Mean nearest-neighbour distance, maximum atomic spin moment and formation energy for a set of crystals of space group Cmmm

For this exercise we took 11 crystals of space group Cmmm and calculated their mean nearest-neighbour distance, maximum atomic spin moment and formation energy with PBE, using VASP. The results are in the table. Unlike the other columns, the mean atomic mass needed no calculation. We worked it out from the formula.

```
crystal    mean nearest-neighbour distance (Å)  max. spin moment of an atom (μB)  mean atomic mass (u)  formation energy (eV/atom)
MnRu                                      2.56                              2.91                 78.00                        0.25
TiNb2Co9                                  2.54                              0.68                 63.67                       -0.20
Fe7Pd                                     2.45                              2.70                 62.17                        0.04
IrMoO4                                    1.99                              0.98                 58.69                       -1.33
Fe5Co3                                    2.46                              2.61                 57.00                       -0.03
TaCrO4                                    2.00                              2.78                 49.49                       -2.46
NbCrS2O2                                  2.13                              2.65                 40.17                       -1.42
MnCrS4                                    2.31                              2.76                 39.20                       -0.39
TaV4FeO12                                 1.91                              3.41                 35.14                       -2.29
MoSiO4                                    1.83                              0.78                 31.34                       -2.19
MgNiF4                                    2.02                              1.71                 26.50                       -2.63
```

In this set of crystals, the mean nearest-neighbour distance told us little about the maximum atomic spin moment. We saw no clear pattern between them. We split the table into two groups. The 3 crystals that contain iron had a mean maximum atomic spin moment of 2.91 μB, and the rest had a mean of 1.91 μB.